This table gathers 14 films with (10-10) faces and gives the ionisation energy, band gap and electron affinity of each, as HSE06@PBE predicts them in GPAW 26.7.0. We take the structures as relaxed with PBE and do not relax them again.

```
crystal	crystal structure	film	ionisation energy (eV)	band gap (eV)	electron affinity (eV)
Pb3Te2Se(10-10)	P-3m1	3.9 Å	4.5	0.59	3.94
ZrSiC2(10-10)	P6_3mc	8.8 Å	4.6	1.26	3.39
AlSb(10-10)	wurtzite	7.6 Å	5.2	1.69	3.53
SiGe(10-10)	R-3m	5.7 Å, H-capped	5.4	2.34	3.02
Zn3Te2O(10-10)	–	11 Å, O at the surface	5.7	1.28	4.39
CdTe(10-10)	wurtzite	12.1 Å	5.7	1.82	3.92
ZnTe(10-10)	wurtzite	3.8 Å	5.9	2.95	3.00
Cs2BrCl(10-10)	R-3m	8.9 Å	6.1	4.31	1.75
Si5PbC6(10-10)	P31m	14.4 Å	6.4	2.39	3.99
AlGa5N6(10-10)	P31m	4.8 Å	6.4	2.49	3.92
ZnS(10-10)	P6_3mc	13.3 Å	6.7	2.98	3.68
Al5InN6(10-10)	P31m	14.4 Å	6.9	3.66	3.25
MgZn3Cd2O6(10-10)	–	10 Å, Cd at the surface	7.2	2.61	4.56
K2PtF6(10-10)	P-3m1	20.4 Å	7.4	4.60	2.79
```

Where the ionisation energy is higher, the band gap tends to be larger too. Compare MgZn3Cd2O6(10-10) with Cs2BrCl(10-10). The ionisation energy is higher for MgZn3Cd2O6(10-10), 7.2 eV against 6.1 eV, and still the band gap of MgZn3Cd2O6(10-10) is smaller: 2.61 eV against 4.31 eV.